## Calculated volume per atom and density for crystals that contain yttrium

Using MACE 0.3.16 with MACE-MPA-0, we computed the volume per atom and density of 8 crystals that contain yttrium. The table summarizes the results. The mean atomic mass is not a calculated result but follows from the formula.

```
crystal           mean atomic mass (u)  volume per atom (Å³)  density (g/cm³)
KYPdO3 (Imm2)                       47                14.525            5.381
YSc2Ga3N6 (Pm)                      39                11.303            5.779
YSc2Ga2InN6 (C2)                    43                11.735            6.098
NdYO3 (P3m1)                        56                14.796            6.311
Y3InN4 (R-3m)                       55                14.386            6.313
La2LuYO6 (P3m1)                     64                14.879            7.117
YCo4B (P6/mmm)                      56                12.403            7.485
NaYAg5Ir5 (Cmm2)                   134                19.259           11.585
```

Of all entries, NaYAg5Ir5 has the largest volume per atom, at 19.259 Å³, and YSc2Ga3N6 the smallest, at 11.303 Å³. As the volume per atom rises, the mean atomic mass mostly rises too, though not in every case. Compare KYPdO3 and YCo4B: KYPdO3 has the larger volume per atom, 14.525 Å³ against 12.403 Å³, yet its mean atomic mass of 47 u is lower than the 56 u found for YCo4B. Taken as a group, the 3 crystals that contain nitrogen have a mean volume per atom of 12.475 Å³, while the others have one of 15.172 Å³.